Computed ionisation energy, electron affinity and minimum direct gap of films that contain cadmium

The table below lists the ionisation energy, electron affinity and minimum direct gap of 12 films that contain cadmium, all calculated with revPBE in GPAW 26.7.0. For the structures themselves we relied on a previous relaxation with PBEsol.

| crystal | crystal structure | film | ionisation energy (eV) | electron affinity (eV) | minimum direct gap (eV) |
|---|---|---|---|---|---|
| CdZnS2(11-20) | P3m1 | 5.9 Å | 6.07 | 3.637 | 2.4 |
| MgZn2CdS4(11-20) | P3m1 | 9.8 Å | 5.95 | 3.496 | 2.5 |
| ZnCdTeSe(11-20) | P3m1 | 6.4 Å | 5.43 | 3.446 | 2.0 |
| MgZnCdTe3(10-10) | P6_3mc | 7.7 Å | 5.26 | 3.426 | 1.8 |
| CdSiP2(11-20) | R3m | 7.8 Å | 4.99 | 4.457 | 0.7 |
| CdGeAs2(110) | – | 8 Å, As at the surface | 4.86 | 4.248 | 0.8 |
| Mg2Cd3O5(001) | – | 12 Å, Mg at the surface | 4.82 | 4.200 | 1.5 |
| MgCd2AsP(11-20) | P3m1 | 4.2 Å | 4.78 | 3.757 | 1.0 |
| CdPbSeS(11-20) | R3m | 8.1 Å | 4.75 | 3.433 | 1.7 |
| Na2CdSnSe4(010) | C2/m | 9.9 Å | 4.72 | 4.189 | 0.6 |
| Cd2As3I(001) | C2/c | 7.8 Å | 4.62 | 4.234 | 0.5 |
| Cd2Ge2BiAs3(110) | – | 8 Å, Bi at the surface | 4.29 | 3.922 | 0.7 |

The minimum direct gap spans from 0.5 eV for Cd2As3I(001) up to 2.5 eV for MgZn2CdS4(11-20). As a rule, though not a strict one, the crystals with a larger minimum direct gap are also those with a higher ionisation energy.

One exception is CdPbSeS(11-20) compared with CdSiP2(11-20). Although the minimum direct gap of CdPbSeS(11-20) is larger, at 1.7 eV against 0.7 eV, its ionisation energy of 4.75 eV is lower than the 4.99 eV of CdSiP2(11-20). If we separate out the 4 crystals that contain zinc, their mean minimum direct gap is 2.2 eV, against 0.9 eV for the rest.